The table below lists the density, band gap and lattice parameter a of 7 crystals of space group P4/nmm that contain fluorine, which I calculated with r2SCAN in the unnamed code.

| crystal | density (g/cm³) | band gap (eV) | a (Å) |
|---|---|---|---|
| CaMnPF | 3.739 | 0.0 | 3.933 |
| CaCdPF | 4.557 | 1.6 | 4.105 |
| SrCdPF | 5.129 | 1.7 | 4.219 |
| BaCdPF | 5.529 | 1.5 | 4.347 |
| PbClF | 7.092 | 3.9 | 4.108 |
| BaCdBiF | 7.356 | 0.5 | 4.683 |
| CaHgBiF | 8.399 | 0.0 | 4.400 |

Of the crystals in the table, BaCdBiF has the largest lattice parameter a (4.683 Å) and CaMnPF the smallest (3.933 Å). As a rough rule, the higher the density, the larger the lattice parameter a, with some exceptions. Not every pair fits. For PbClF and SrCdPF the density is 7.092 g/cm³ and 5.129 g/cm³, the lattice parameter a 4.108 Å and 4.219 Å, so PbClF has the smaller lattice parameter a in spite of its higher density.